Listed here are the band gap, transverse speed of sound, effective electron mass and shear modulus of 12 crystals that contain tin. Each value was computed with PBE in VASP 6.6.1.

| crystal | band gap (eV) | transverse speed of sound (km/s) | electron mass (mₑ) | shear modulus (GPa) |
|---|---|---|---|---|
| Sn3As4 (P-43m) | 0.369 | 1.94 | 0.09 | 20.3 |
| SnS2 (Fd-3m) | 1.198 | 2.45 | 0.44 | 24.9 |
| SnPbBi2O6 (R-3) | 1.717 | 1.97 | 0.63 | 31.6 |
| Cd2Sn3O8 (C2/m) | 1.071 | 2.35 | 0.21 | 35.0 |
| MgZnSnO4 (Imma) | 0.849 | 3.21 | 0.21 | 56.3 |
| Zr2SiSnO8 (I-4m2) | 3.402 | 3.53 | 0.71 | 63.3 |
| SnTeO4 (Cmmm) | 0.572 | 3.22 | 0.42 | 64.8 |
| MgSnO3 (R-3) | 2.556 | 3.70 | 0.28 | 74.3 |
| Mg4SiSnO8 (F-43m) | 2.982 | 4.35 | 0.33 | 78.0 |
| Si3Ge2SnN8 (Pm) | 2.349 | 4.24 | 0.36 | 80.4 |
| HfGeSn2O8 (Immm) | 1.247 | 3.57 | 0.25 | 90.7 |
| HfSnO4 (Cmmm) | 2.152 | 3.48 | 0.33 | 94.3 |

Where the shear modulus is higher, the transverse speed of sound is mostly higher as well. Not every pair fits. For HfSnO4 the shear modulus is 94.3 GPa, for MgSnO3 it is 74.3 GPa, so HfSnO4 has the higher shear modulus. Its transverse speed of sound, 3.48 km/s, is still lower than that of MgSnO3, 3.70 km/s. The transverse speed of sound ranges from 1.94 km/s for Sn3As4 to 4.35 km/s for Mg4SiSnO8.